## Table of shear modulus, volume per atom and bulk modulus for crystals of three elements

For 6 crystals of three elements, the shear modulus, volume per atom and bulk modulus were calculated with PBE0 using the unnamed plane-wave code and are given below.

```
crystal,structure,shear modulus (GPa),volume per atom (Å³),bulk modulus (GPa)
InSbF6,R-3,3.83,17.94,9.9
CaPbO3,R-3,50.56,14.34,120.6
ZrNiGe,half-Heusler,92.23,16.61,153.5
TiNiGe,half-Heusler,96.29,14.64,166.2
HfTiO4,I4_1md,109.02,11.43,229.7
Hf3TiO8,Immm,111.01,12.00,228.9
```

With 17.94 Å³, the volume per atom of InSbF6 is the largest in the table. That of HfTiO4, 11.43 Å³, is the smallest. A higher bulk modulus is in general accompanied by a smaller volume per atom. An exception is formed by ZrNiGe and CaPbO3: ZrNiGe has the higher bulk modulus (153.5 GPa against 120.6 GPa), yet its volume per atom is larger (16.61 Å³ against 14.34 Å³). A mean volume per atom of 12.59 Å³ is found for the 3 crystals that contain oxygen. The others average 16.40 Å³.